## Worked example: outward shift of the neighbours, maximum shift of a host atom and density of states near the Fermi level of point defects in crystals that contain cobalt

Here 15 point defects in crystals that contain cobalt are set out with their outward shift of the neighbours, maximum shift of a host atom and density of states near the Fermi level. None of these figures is measured: each was computed with PBEsol in VASP 6.6.1.

| crystal | crystal structure | defect | mean outward shift of neighbours (Å) | max. shift of a host atom (Å) | DOS within 0.4 eV of the Fermi level (states/eV per atom) |
|---|---|---|---|---|---|
| HfCo2 | cubic Laves | Co-on-Hf antisite, cell of 24 atoms | −0.05 | 0.23 | 1.35 |
| Al4CoRu | R-3m | Co-on-Al antisite (10-fold site), cell of 24 atoms | −0.04 | 0.19 | 0.58 |
| TiCoNiSi6 | P3m1 | Co-on-Ni antisite, cell of 36 atoms | −0.03 | 0.03 | 0.30 |
| AlCoCu | P3m1 | Cu vacancy, cell of 26 atoms | −0.02 | 0.07 | 0.85 |
| FeCo2Ni4Pt | P-4m2 | Co-on-Fe antisite, cell of 32 atoms | −0.01 | 0.02 | 1.15 |
| Co2NiPt | P4/mmm | Co-on-Ni antisite, cell of 32 atoms | 0.00 | 0.01 | 1.17 |
| HfAl8Co4 | I4/mmm | Co vacancy, cell of 25 atoms | 0.00 | 0.08 | 0.58 |
| ZrCo2 | cubic Laves | Co vacancy, cell of 23 atoms | 0.00 | 0.03 | 1.28 |
| CaCo2As2 | I4/mmm | As vacancy, cell of 24 atoms | 0.01 | 0.11 | 0.77 |
| Co2P | I4/mmm | Co vacancy, +1.5% biaxial strain in the (001) plane, cell of 23 atoms | 0.02 | 0.05 | 0.63 |
| Al2CoRu | P4/mmm | Ru-on-Co antisite, cell of 32 atoms | 0.03 | 0.03 | 0.57 |
| CaMnCoP2 | I-4m2 | Co-on-Mn antisite, cell of 25 atoms | 0.03 | 0.03 | 0.54 |
| TiNbCo4 | F-43m | Nb-on-Co antisite, cell of 24 atoms | 0.04 | 0.12 | 1.34 |
| TaNbCo6 | Fm-3m | Ta-on-Co antisite, cell of 32 atoms | 0.07 | 0.14 | 1.00 |
| Co2NiSi6 | P-3m1 | Si-on-Co antisite, cell of 36 atoms | 0.13 | 0.15 | 0.23 |

Knowing the density of states near the Fermi level of a crystal in this table tells us little about its maximum shift of a host atom. Although the Co-on-Al antisite in Al4CoRu and the Ru-on-Co antisite in Al2CoRu share practically the same density of states near the Fermi level (0.58 states/eV per atom, 0.57 states/eV per atom), their maximum shifts of a host atom of 0.19 Å and 0.03 Å are clearly apart.